With PBEsol in VASP, the elastic constant C11 and volume per atom were calculated for 18 crystals that contain aluminium. The table collects the results.

| crystal | structure | C11 (GPa) | volume per atom (Å³) |
|---|---|---|---|
| AlIn2Sb2As | P3m1 | 84.6 | 30.6 |
| Al4Bi3As | P-4m2 | 84.5 | 29.5 |
| Al4Sb3As | P3m1 | 99.5 | 27.7 |
| AlInSe3 | R3c | 119.9 | 22.7 |
| AlCd | Fd-3m | 55.3 | 19.8 |
| AlInS3 | R-3 | 151.7 | 19.4 |
| AlAgS2 | R-3m | 114.5 | 19.3 |
| Al2CS | I-42d | 174.5 | 15.2 |
| AlIrMo2 | P4/mmm | 475.0 | 14.7 |
| TiAlCoAg | P4mm | 195.7 | 14.0 |
| AlIn2N3 | I-4m2 | 272.0 | 13.6 |
| AlO | I4/mmm | 176.8 | 12.8 |
| AlNi2Ag | Heusler | 159.5 | 12.6 |
| AlCoCu | P3m1 | 244.5 | 11.9 |
| AlCo3C | Pm-3m | 503.8 | 10.0 |
| AlInO3 | R-3c | 328.9 | 10.0 |
| ScAlO3 | cubic perovskite | 422.2 | 9.4 |
| Al2NiO4 | spinel | 237.1 | 9.4 |

The highest elastic constant C11 in the table belongs to AlCo3C, at 503.8 GPa, and the lowest to AlCd, at 55.3 GPa. Sorting by elastic constant C11 brings out a trend: the volume per atom is mostly smaller where the elastic constant C11 is higher, even if not in every case. One exception is AlIrMo2: its elastic constant C11 is higher than that of Al2NiO4 (475.0 GPa against 237.1 GPa), yet its volume per atom is larger, at 14.7 Å³ against 9.4 Å³. Likewise, TiAlCoAg has a higher elastic constant C11 than AlNi2Ag (195.7 GPa and 159.5 GPa, respectively), while its volume per atom is larger than that of AlNi2Ag (14.0 Å³ against 12.6 Å³). Of the entries, 3 contain arsenic. Their mean elastic constant C11 is 89.5 GPa, while the remaining crystals average 242.1 GPa.